## Selected films that contain arsenic: calculated mean nearest-neighbour distance and band gap

Values of mean nearest-neighbour distance and band gap are given for 11 films that contain arsenic. They were obtained from PBE calculations run in GPAW.

```
crystal            crystal structure                     film  mean nearest-neighbour distance (Å)  band gap (eV)
NbVAs4(010)                       Cm                    5.0 Å                                2.519           0.00
BaNiCuAs2(100)                 I-4m2                    4.2 Å                                2.493           0.00
FeMo2As3(001)                      –  10 Å, Fe at the surface                                2.452           0.00
SrCo2As2(101)                 I4/mmm                    7.5 Å                                2.458           0.00
Al5B5As8P2(11-20)                  –    9 Å, P at the surface                                2.144           0.39
NaMgAs(001)                   P4/nmm                   14.4 Å                                2.849           1.00
Al2GaAs3(100)                   Imm2                    8.1 Å                                2.464           1.15
LiMgAs(110)             half-Heusler                    8.8 Å                                2.628           1.48
AlIn4As5(010)                     Cm                    4.3 Å                                2.549           1.63
Al3AsP2(11-20)                  P3m1                    3.9 Å                                2.329           2.17
PbAs2O6(11-20)                 P-31m                   10.0 Å                                1.887           2.80
```

No clear relation between mean nearest-neighbour distance and band gap appears in this table. Pair with matching mean nearest-neighbour distance but differing band gap: SrCo2As2(101) (2.458 Å, 0.00 eV) and Al2GaAs3(100) (2.464 Å, 1.15 eV).